Below are gap between filled and empty levels and maximum shift of a host atom of 12 oxygen interstitials. All values were calculated in Quantum ESPRESSO with LDA.

| crystal | crystal structure | defect | gap between filled and empty levels (eV) | max. shift of a host atom (Å) |
|---|---|---|---|---|
| Sc2GaIn2N5 | R3m | O interstitial, cell of 31 atoms | 1.667 | 0.576 |
| ZrC | zinc blende | O interstitial, cell of 33 atoms | 0.000 | 0.136 |
| ZrSi5N8 | I-4 | O interstitial, cell of 29 atoms | 3.071 | 0.492 |
| CdSnO3 | R-3 | O interstitial, cell of 41 atoms | 0.868 | 0.721 |
| AlSb | zinc blende | O interstitial, cell of 33 atoms | 0.000 | 0.694 |
| CaZrO3 | P3m1 | O interstitial, +2% biaxial strain in the (0001) plane, cell of 31 atoms | 3.218 | 0.544 |
| GaP | R-3m | O interstitial, cell of 29 atoms | 0.937 | 0.436 |
| TiO2 | Pbcn | O interstitial, cell of 25 atoms | 2.438 | 0.802 |
| Zr2SiGeO8 | I-4 | O interstitial, cell of 25 atoms | 3.944 | 0.531 |
| Ga3InGeO8 | Cm | O interstitial, cell of 27 atoms | 1.457 | 0.992 |
| La2Si3O9 | P6_3/m | O interstitial, cell of 29 atoms | 4.301 | 1.102 |
| GaIn3N4 | P6_3mc | O interstitial, cell of 33 atoms | 0.179 | 0.577 |

The maximum shift of a host atom is largest for the O interstitial in La2Si3O9 (1.102 Å) and smallest for the O interstitial in ZrC (0.136 Å). No clear link between maximum shift of a host atom and gap between filled and empty levels appears in these data. Mean maximum shift of a host atom: 0.426 Å for the 4 crystals that contain zirconium, 0.738 Å for the rest.